# Properties of crystals that contain iodine: band gap, formation energy and density

This table contains band gap, formation energy and density of 18 crystals that contain iodine, computed at the rev-vdW-DF2 level with CP2K.

```
crystal,band gap (eV),formation energy (eV/atom),density (g/cm³)
YI3 (P-31m),2.609,-1.78,4.61
Rb3LiI4 (Pm-3m),3.005,-1.64,3.51
ScI3 (P-31m),1.950,-1.62,4.63
RbLi3I4 (Pm-3m),3.164,-1.43,3.62
Cs2PdI2Br4 (I4/mmm),0.148,-1.30,4.89
SrCaAsI (Pmm2),0.591,-1.25,3.08
ScI2 (fluorite),0.000,-1.05,5.02
PbI2 (P3m1),2.236,-1.02,5.77
Na2PdI2Br4 (I4/mmm),0.000,-0.97,4.18
BiI3 (P-31m),2.129,-0.80,5.56
ScNbI2N2 (P-6m2),0.000,-0.66,5.74
Bi4Se4IBr3 (Pm),1.226,-0.64,6.62
AsI3 (P-31m),1.781,-0.53,4.96
Ag2PbBiI (P3m1),0.265,-0.05,7.79
Au2ICl (P4mm),0.000,-0.03,8.84
HgAsI2N (Amm2),1.108,0.16,5.48
WMoSb2I2 (P-6m2),0.000,0.43,8.36
WMoBi2I2 (P-6m2),0.000,0.54,9.69
```

The density ranges from 3.08 g/cm³ for SrCaAsI to 9.69 g/cm³ for WMoBi2I2. Where the density is higher, the formation energy is usually higher too. One exception is given by PbI2 and AsI3, with values of density of 5.77 g/cm³ and 4.96 g/cm³ and values of formation energy of -1.02 eV/atom and -0.53 eV/atom. Here the crystal with the higher density, PbI2, has the lower formation energy. Another exception is found for YI3 and SrCaAsI. Although YI3 has the higher density (4.61 g/cm³ against 3.08 g/cm³), its formation energy of -1.78 eV/atom is lower than that of SrCaAsI (-1.25 eV/atom).